Calculated minimum direct gaps for crystals of space group P-43m that contain selenium

Listed below are the minimum direct gaps of 7 crystals of space group P-43m that contain selenium, as calculated with PBE0 in VASP. All calculations start from structures relaxed beforehand with r2SCAN. Keep in mind that the mean atomic mass comes from the chemical formula, not from the calculations.

```
crystal   mean atomic mass (u)  minimum direct gap (eV)
Mg3ZnSe4                    57                     3.85
Hg4Te3Se                   158                     0.77
TaCu3Se4                    86                     3.77
Cd4Te3Se                   114                     2.07
Zn4Te3Se                    90                     2.72
Be4Te3Se                    62                     3.40
Mg4Te3Se                    70                     3.65
```

The minimum direct gap is largest for Mg3ZnSe4 (3.85 eV) and smallest for Hg4Te3Se (0.77 eV). The mean atomic mass and the minimum direct gap tend to move in opposite directions: where the mean atomic mass is higher, the minimum direct gap is usually smaller. TaCu3Se4 and Be4Te3Se go against this tendency. With a mean atomic mass of 86 u, TaCu3Se4 is above Be4Te3Se (62 u), while the minimum direct gap of TaCu3Se4, 3.77 eV, is larger than that of Be4Te3Se, 3.40 eV. Each step down the group in Zn4Te3Se 2.72 eV, Cd4Te3Se 2.07 eV, Hg4Te3Se 0.77 eV gives a smaller value of the minimum direct gap.